Using SIESTA and PBEsol, the maximum zone-centre phonon frequency without LO shift, Young's modulus, mean nearest-neighbour distance and minimum optical phonon frequency were calculated for 13 crystals of space group R3m, as listed in the table below.

| crystal | max. phonon at Γ, no LO shift (cm⁻¹) | Young's modulus (GPa) | mean nearest-neighbour distance (Å) | min. optical phonon at Γ (cm⁻¹) |
|---|---|---|---|---|
| TiSiC2 | 750.38 | 168 | 1.94 | 161.88 |
| Al2PN | 632.89 | 116 | 2.04 | 145.08 |
| Si3Ge | 499.11 | 141 | 2.37 | 90.01 |
| AlTlAsP | 412.56 | 81 | 2.46 | 48.82 |
| Li2AlGaGe2 | 378.43 | 115 | 2.58 | 73.58 |
| Zn4CdS5 | 366.16 | 75 | 2.33 | 36.04 |
| ScCdPS | 344.45 | 33 | 2.48 | 43.25 |
| MgCd3SeS3 | 339.31 | 44 | 2.49 | 48.21 |
| ZnCd3SeS3 | 305.91 | 50 | 2.41 | 42.04 |
| NaScTeS | 295.07 | 71 | 2.76 | 124.72 |
| MgGeSeS | 260.95 | 98 | 2.69 | 65.82 |
| MgPbSeS | 235.29 | 86 | 2.78 | 78.91 |
| MnCdSe2 | 223.61 | 34 | 2.55 | 34.11 |

TiSiC2 has the highest Young's modulus in the table, at 168 GPa, and ScCdPS the lowest, at 33 GPa. As a rule, the Young's modulus and the minimum optical phonon frequency go up together here, though not in every case. MgGeSeS does not fit this tendency. Its Young's modulus is higher than that of NaScTeS (98 GPa against 71 GPa), yet its minimum optical phonon frequency is lower (65.82 cm⁻¹ against 124.72 cm⁻¹).